## Survey of volume per atom and formation energy across crystals of space group R-3m that contain molybdenum

The volume per atom and formation energy tabulated here were calculated for 9 crystals of space group R-3m that contain molybdenum. The calculations used PET-OMAD-S and were run in UPET.

\begin{tabular}{lrr}
\hline
crystal & volume per atom (Å³) & formation energy (eV/atom) \\
\hline
TaMo4 & 16.21 & 0.335 \\
WMo4 & 15.83 & 0.404 \\
W4Mo & 15.63 & -0.002 \\
ReMo & 15.05 & 0.224 \\
Mo2N & 11.63 & -0.473 \\
ZrMoC2 & 11.26 & -0.490 \\
NbMo2B6 & 8.78 & -0.482 \\
TaMo2B6 & 8.77 & -0.464 \\
VMo2B6 & 8.33 & -0.480 \\
\hline
\end{tabular}

The largest volume per atom in the table belongs to TaMo4 (16.21 Å³). The smallest volume per atom belongs to VMo2B6 (8.33 Å³). The volume per atom and the formation energy broadly rise together: entries whose volume per atom is larger mostly have a formation energy that is higher too. An exception is ZrMoC2 compared with TaMo2B6: although the volume per atom of ZrMoC2 is larger (11.26 Å³ against 8.77 Å³), its formation energy is lower (−0.490 eV/atom against −0.464 eV/atom).